The table below lists the calculated density of states near the Fermi level, density and volume per atom of 12 crystals of space group Cmmm. All values were obtained with HISS in the unnamed plane-wave code.

| crystal | DOS within 0.2 eV of the Fermi level (states/eV per atom) | density (g/cm³) | volume per atom (Å³) |
|---|---|---|---|
| Ti4C3O | 0.2 | 5.18 | 9.8 |
| Hf4C3O | 0.2 | 13.01 | 12.2 |
| Al7Ru | 0.4 | 4.04 | 14.9 |
| Al7Ir | 0.3 | 5.28 | 15.0 |
| Al7Cu | 0.3 | 3.37 | 15.6 |
| Hf2TaN | 0.3 | 14.21 | 16.1 |
| Hf2TiN | 0.4 | 10.66 | 16.3 |
| Hf2NbN | 0.3 | 11.81 | 16.3 |
| Al7Ag | 0.3 | 3.76 | 16.4 |
| ZrHf2N | 0.3 | 10.87 | 17.7 |
| Ta2S5 | 0.2 | 5.01 | 24.7 |
| Ta2Se5 | 0.3 | 6.28 | 28.6 |

The volume per atom does not follow the density of states near the Fermi level in any evident way for this set of crystals. Averaged over the 3 crystals that contain tantalum, the volume per atom is 23.1 Å³. For the remaining crystals the average is 14.9 Å³. Of all entries, Ti4C3O shows the smallest volume per atom, 9.8 Å³, and Ta2Se5 the largest, 28.6 Å³.